Computed mean nearest-neighbour distance and density of crystals of space group P-3m1

For 13 crystals of space group P-3m1 I ran vdW-DF-cx calculations in SIESTA. The table gives the resulting mean nearest-neighbour distance and density. The mean atomic mass is not a calculated result. It follows from the formula.

| crystal | mean nearest-neighbour distance (Å) | mean atomic mass (u) | density (g/cm³) |
|---|---|---|---|
| SiGe | 2.418 | 50.4 | 3.804 |
| AlIn2As3 | 2.764 | 80.2 | 6.053 |
| ZnSn2Te3 | 3.041 | 114.3 | 6.505 |
| La2O3 | 2.433 | 65.2 | 6.690 |
| ZrNbC2 | 2.277 | 52.0 | 7.235 |
| PtSnSe4 | 2.653 | 104.9 | 7.457 |
| WMoSe4 | 2.552 | 99.3 | 8.029 |
| Bi2S | 2.986 | 150.0 | 8.532 |
| WMoTe4 | 2.742 | 131.7 | 8.610 |
| Bi2Te | 3.128 | 181.9 | 8.768 |
| Bi2Se | 3.036 | 165.6 | 8.805 |
| Cu5Au3Sn8 | 2.658 | 116.1 | 9.459 |
| RuMo | 2.671 | 98.5 | 11.225 |

The mean nearest-neighbour distance and the mean atomic mass tend to rise together in this table. One exception: AlIn2As3 has a larger mean nearest-neighbour distance than PtSnSe4, 2.764 Å against 2.653 Å, but its mean atomic mass is lower, 80.2 u against 104.9 u. The mean nearest-neighbour distance is largest for Bi2Te, with 3.128 Å, and smallest for ZrNbC2, with 2.277 Å. Along the group series Bi2S 2.986 Å, Bi2Se 3.036 Å, Bi2Te 3.128 Å, the mean nearest-neighbour distance grows without a break.